Change in volume per atom, distance to the site's neighbours, maximum gap near the Fermi level and maximum atomic spin moment calculated for point defects in crystals that contain selenium

For this part of the report, 7 point defects in crystals that contain selenium were calculated with rVV10 in the unnamed plane-wave code, and their change in volume per atom, distance to the site's neighbours, maximum gap near the Fermi level and maximum atomic spin moment are given in the table.

```
crystal	crystal structure	defect	change in volume (%)	mean distance to neighbours (Å)	max. gap near the Fermi level (eV)	max. spin moment of an atom (μB)
Ge2SeS	P2_1/m	Al-doped, cell of 32 atoms	-0.634	2.4269	0.289	0.14
HfSe2	CdI2 type	Mn-doped, cell of 27 atoms	-1.494	2.5675	0.211	3.03
SiSe2	Ibam	Sb-doped, cell of 48 atoms	1.253	2.6801	0.982	0.18
GeSe	Pnma	Rh-doped, cell of 32 atoms	-2.480	2.5671	0.262	0.43
W2Mo2TeSe7	Cm	Bi-doped, cell of 48 atoms	0.266	2.9264	0.624	0.14
WMo2Te4Se2	P3m1	P-doped, cell of 63 atoms	-0.512	2.4055	0.324	0.20
InSe	P6_3/mmc	B-doped, cell of 32 atoms	-1.296	2.2807	0.295	0.20
```

When the crystals were compared, those with a larger change in volume per atom mostly had a smaller maximum atomic spin moment. The trend was broken by Sb-doped SiSe2 and Al-doped Ge2SeS: although the change in volume per atom of Sb-doped SiSe2 (1.253 %) was larger than that of Al-doped Ge2SeS (-0.634 %), its maximum atomic spin moment (0.18 μB) was larger than that of Al-doped Ge2SeS (0.14 μB).